Each of the 8 crystals with the rock-salt structure in the table was calculated with PET-OMat-S in UPET 0.3.1, and the columns give the resulting density, maximum zone-centre phonon frequency without LO shift and volume per atom.

| crystal | density (g/cm³) | max. phonon at Γ, no LO shift (cm⁻¹) | volume per atom (Å³) |
|---|---|---|---|
| CsCl | 3.1 | 87 | 44.4 |
| MgSn | 4.4 | 202 | 27.0 |
| TaC | 14.3 | 518 | 11.2 |
| HgTe | 9.4 | 63 | 29.1 |
| DyAs | 8.0 | 146 | 24.7 |
| YTe | 6.1 | 166 | 29.3 |
| InC | 7.6 | 369 | 13.9 |
| MgSe | 4.1 | 177 | 20.9 |

The volume per atom ranges from 11.2 Å³ for TaC to 44.4 Å³ for CsCl. The volume per atom generally runs against the maximum zone-centre phonon frequency without LO shift: a higher maximum zone-centre phonon frequency without LO shift mostly comes with a smaller volume per atom. Compare CsCl and HgTe: the maximum zone-centre phonon frequency without LO shift is 87 cm⁻¹ for CsCl and 63 cm⁻¹ for HgTe, yet the volume per atom of CsCl, 44.4 Å³, is larger than that of HgTe, 29.1 Å³.